The table lists mean nearest-neighbour distance and surface energy for 10 films that contain silver, calculated with PET-OMat-S in UPET.

| crystal | crystal structure | film | mean nearest-neighbour distance (Å) | surface energy (J/m²) |
|---|---|---|---|---|
| InAg3(10-10) | P-3m1 | 7.8 Å | 2.9012 | 0.438 |
| ScAg(110) | CsCl type | 14.4 Å | 2.8947 | 1.022 |
| InAg(11-20) | WC type | 6.5 Å | 2.8388 | 0.416 |
| CuAg2Sn(100) | Pmn2_1 | 4.7 Å | 2.7752 | 0.616 |
| CrAgTe2(11-20) | P-3m1 | 6.3 Å | 2.7145 | 0.458 |
| Li6ZnAg(10-10) | R-3m | 3.9 Å | 2.6679 | 0.590 |
| Cu4Ag3Pt(11-20) | R3m | 6.8 Å | 2.5829 | 1.195 |
| AgMo(010) | P2_1/m | 10.2 Å | 2.5782 | 1.747 |
| Ni3Ag2Sn2(001) | C2/m | 15.2 Å | 2.5505 | 1.010 |
| CoCu2Ag(110) | P4/mmm | 7.6 Å | 2.4990 | 1.326 |

AgMo(010) has the highest surface energy in the table (1.747 J/m²), InAg(11-20) the lowest (0.416 J/m²). Mean nearest-neighbour distance and surface energy tend to move in opposite directions: where mean nearest-neighbour distance is larger, surface energy is mostly lower. One exception: ScAg(110), with mean nearest-neighbour distance 2.8947 Å, has a surface energy of 1.022 J/m², while CrAgTe2(11-20), with mean nearest-neighbour distance 2.7145 Å, has 0.458 J/m². So ScAg(110) has the larger mean nearest-neighbour distance but its surface energy is higher. Cu4Ag3Pt(11-20) and AgMo(010) have nearly the same mean nearest-neighbour distance (2.5829 Å and 2.5782 Å) but clearly different surface energies (1.195 J/m² and 1.747 J/m²).